Here we look at 14 films that contain phosphorus. For each one, the ionisation energy, band gap and electron affinity were calculated with PBEsol, using SIESTA. The crystal structures used here had already been relaxed with PBE, which is a different method.

| crystal | crystal structure | film | ionisation energy (eV) | band gap (eV) | electron affinity (eV) |
|---|---|---|---|---|---|
| GaAlP2(11-20) | P3m1 | 3.9 Å | 5.78 | 2.0 | 3.7 |
| Al5As4P(11-20) | R3m | 4.0 Å | 5.62 | 2.0 | 3.6 |
| Al3B2As3P2(11-20) | R3m | 3.7 Å | 5.48 | 1.6 | 3.9 |
| Al2GaIn2P5(010) | Cm | 6.0 Å | 5.41 | 0.6 | 4.8 |
| Ga2In3AsP4(11-20) | R3m | 4.1 Å | 5.37 | 1.8 | 3.5 |
| Al5P3N2(11-20) | R3m | 7.2 Å | 5.31 | 1.5 | 3.8 |
| Al3InSb2P2(010) | Cm | 4.2 Å | 5.29 | 1.7 | 3.5 |
| MgGeP2(110) | I-42d | 8.2 Å | 5.24 | 1.0 | 4.3 |
| In4P3N(11-20) | R3m | 8.1 Å | 5.21 | 0.8 | 4.4 |
| MgSnP2(110) | I-42d | 6.3 Å | 5.19 | 0.6 | 4.6 |
| Al2In3As4P(11-20) | R3m | 6.3 Å | 5.12 | 0.5 | 4.6 |
| GaInAsP(11-20) | R3m | 6.2 Å | 5.09 | 0.5 | 4.5 |
| LiP5(100) | Pna2_1 | 10.5 Å | 4.32 | 0.6 | 3.7 |
| Ba3ZnP2S(110) | P4/mmm | 13.2 Å | 2.82 | 0.6 | 2.2 |

Broadly speaking, where the ionisation energy is higher, the band gap is larger as well. Compared with MgGeP2(110), Al2GaIn2P5(010) has the higher ionisation energy (5.41 eV against 5.24 eV), yet its band gap of 0.6 eV is smaller than the 1.0 eV of MgGeP2(110).

Comparing Al2In3As4P(11-20) with Ba3ZnP2S(110) gives another counter-example. Of the two, Al2In3As4P(11-20) has the higher ionisation energy, 5.12 eV rather than 2.82 eV, and yet the band gap of Al2In3As4P(11-20), 0.5 eV, is smaller than the 0.6 eV found for Ba3ZnP2S(110). The mean band gap is 1.4 eV for the 7 crystals that contain aluminium, and 0.8 eV for those that do not.